For 12 films that contain tellurium, the electron affinity, ionisation energy and minimum direct gap given below were calculated with LDA using PySCF. The crystal structures were relaxed beforehand with PBE.

| crystal | crystal structure | film | electron affinity (eV) | ionisation energy (eV) | minimum direct gap (eV) |
|---|---|---|---|---|---|
| CdTe(10-10) | wurtzite | 16.2 Å | 4.483 | 5.474 | 1.0 |
| Hg2TeSe(11-20) | P3m1 | 9.1 Å | 4.719 | 5.462 | 0.7 |
| CdSnTe2(11-20) | R-3m | 4.4 Å | 4.396 | 5.167 | 1.3 |
| Ge2SnTe2S(010) | Cm | 4.2 Å | 4.093 | 5.095 | 1.1 |
| Pb2TeS(11-20) | R-3m | 8.9 Å | 3.915 | 5.019 | 1.2 |
| PbTe(001) | rock salt | 9.8 Å | 4.174 | 4.988 | 0.8 |
| Ge2SnTe3(010) | Cm | 4.3 Å | 4.333 | 4.979 | 0.7 |
| GeSn4Te4Se(11-20) | R3m | 6.6 Å | 4.446 | 4.944 | 0.6 |
| Pb3Te2Se(10-10) | P-3m1 | 7.9 Å | 4.394 | 4.942 | 0.6 |
| Li2Te(111) | – | 11 Å, Li at the surface | 1.894 | 4.884 | 3.0 |
| TlMo3Te3(0001) | P6_3/m | 9.2 Å | 4.591 | 4.788 | 0.2 |
| Li4In2Te3(111) | – | 11 Å, In at the surface | 2.989 | 4.607 | 1.8 |

As the minimum direct gap increases, the electron affinity tends to decrease. One departure from the trend concerns CdTe(10-10) and Pb3Te2Se(10-10). The minimum direct gap is 1.0 eV for CdTe(10-10) and 0.6 eV for Pb3Te2Se(10-10), while the electron affinity is 4.483 eV and 4.394 eV respectively, so the electron affinity of CdTe(10-10) is larger. Another counterexample is CdSnTe2(11-20), whose minimum direct gap is larger than that of PbTe(001) (1.3 eV against 0.8 eV), while its electron affinity, at 4.396 eV, is larger than the 4.174 eV of PbTe(001). Li2Te(111) shows the largest minimum direct gap in the table (3.0 eV), while TlMo3Te3(0001) shows the smallest minimum direct gap (0.2 eV).